For 15 crystals that contain copper I computed Young's modulus, elastic constant C13 and bulk modulus at the PET-OMat-S level in UPET 0.3.1. The table gives the values.

| crystal | structure | Young's modulus (GPa) | C13 (GPa) | bulk modulus (GPa) |
|---|---|---|---|---|
| Co2Cu | CdI2 type | 203.05 | 93.51 | 174.6 |
| CoCu2Pt2 | R3m | 199.91 | 115.92 | 188.2 |
| AlCoCu | I4mm | 176.36 | 133.48 | 152.3 |
| AlFeCu3Pd3 | P-4m2 | 142.88 | 124.27 | 149.2 |
| Cu4Pd | I4/m | 127.53 | 132.85 | 149.1 |
| GaCu4AsO8 | I-4m2 | 98.30 | 58.81 | 81.2 |
| Ta2CuRu | P4/mmm | 92.79 | 205.80 | 216.4 |
| NiCu2AuSn2 | I4mm | 90.23 | 91.71 | 101.0 |
| MgCu2 | P6/mmm | 85.32 | 47.65 | 80.3 |
| Al2Cu2Ag | R3m | 83.48 | 66.03 | 107.1 |
| Ga2Cu3Ag | P3m1 | 59.35 | 68.35 | 97.5 |
| Ga2CuPt | P4/mmm | 51.04 | 110.01 | 121.9 |
| AlCuBrN | R3m | 47.55 | 13.94 | 43.7 |
| BaCuSn3 | I4mm | 44.37 | 34.69 | 46.8 |
| CdCu2O3 | P6_3mc | 40.93 | 94.44 | 109.9 |

In most cases I see a higher elastic constant C13 go along with a higher bulk modulus. An exception is Co2Cu: its bulk modulus (174.6 GPa) is higher than that of Cu4Pd (149.1 GPa), yet its elastic constant C13 (93.51 GPa) is lower than that of Cu4Pd (132.85 GPa). Comparing CoCu2Pt2 with AlCoCu gives another exception. CoCu2Pt2 has the higher bulk modulus, 188.2 GPa compared with 152.3 GPa. Its elastic constant C13, however, is lower, with 115.92 GPa for CoCu2Pt2 and 133.48 GPa for AlCoCu.